I have now computed maximum atomic spin moment and maximum gap near the Fermi level for 6 point defects in crystals that contain oxygen with r2SCAN+D3(BJ), running the unnamed code, and the results are collected in the following table. The starting point was a set of structures relaxed earlier with r2SCAN.

| crystal | crystal structure | defect | max. spin moment of an atom (μB) | max. gap near the Fermi level (eV) |
|---|---|---|---|---|
| MgGeSnO5 | Amm2 | N-doped, cell of 48 atoms | 0.7 | 2.0 |
| VSeO4 | P2_1/c | Se vacancy, cell of 47 atoms | 0.7 | 1.0 |
| MgCdSn2O6 | R3 | Al-doped, cell of 40 atoms | 0.1 | 2.5 |
| LiNbO3 | R3c | Cl-doped, cell of 40 atoms | 0.2 | 3.4 |
| WSnO5 | Cm | In-doped, cell of 42 atoms | 0.8 | 1.6 |
| BeTeO4 | I-4 | Te vacancy, cell of 29 atoms | 0.3 | 1.7 |

Broadly, a crystal with a larger maximum gap near the Fermi level has a smaller maximum atomic spin moment in these results. I note an exception in N-doped MgGeSnO5 compared with the Te vacancy in BeTeO4: its maximum gap near the Fermi level is larger (2.0 eV versus 1.7 eV), while its maximum atomic spin moment is larger (0.7 μB versus 0.3 μB). In-doped WSnO5 comes out with the largest maximum atomic spin moment in the table, 0.8 μB, while the smallest maximum atomic spin moment, 0.1 μB, belongs to Al-doped MgCdSn2O6.